# Formation energy, transverse speed of sound and mean nearest-neighbour distance of crystals that contain calcium

The table below covers 8 crystals that contain calcium. The formation energy, transverse speed of sound and mean nearest-neighbour distance in it were calculated with r2SCAN, using GPAW.

```
crystal     structure  formation energy (eV/atom)  transverse speed of sound (km/s)  mean nearest-neighbour distance (Å)
Ca3SiS           Imma                       -1.15                             2.905                                 2.78
CaPd2     cubic Laves                       -0.72                             2.333                                 2.87
Ca3AsCl3        Pm-3m                       -2.31                             3.278                                 2.88
Ca3AsBr3        Pm-3m                       -2.13                             2.717                                 2.96
Ca3AsI3         Pm-3m                       -1.78                             2.323                                 3.12
CaIn3      Cu3Au type                       -0.41                             1.953                                 3.31
CaSnPb2        P4/mmm                       -0.39                             1.500                                 3.43
CaPb3      Cu3Au type                       -0.42                             1.357                                 3.47
```

Among these crystals, Ca3AsCl3 has the highest transverse speed of sound, 3.278 km/s, while CaPb3 has the lowest, 1.357 km/s. There's a tendency here in the other direction. Where the mean nearest-neighbour distance is larger, the transverse speed of sound is usually lower.

Against the trend, Ca3AsCl3 has a larger mean nearest-neighbour distance than Ca3SiS, 2.88 Å against 2.78 Å, and a transverse speed of sound that is higher, 3.278 km/s against 2.905 km/s. The 3 crystals that contain arsenic have a mean transverse speed of sound of 2.773 km/s, and the rest have one of 2.010 km/s. Look at Ca3AsCl3 3.278 km/s, Ca3AsBr3 2.717 km/s, Ca3AsI3 2.323 km/s. Going down the group, the transverse speed of sound falls every time. Compare CaPd2 and Ca3AsCl3. Their mean nearest-neighbour distance is nearly the same, 2.87 Å and 2.88 Å, but their transverse speed of sound differs clearly, 2.333 km/s against 3.278 km/s.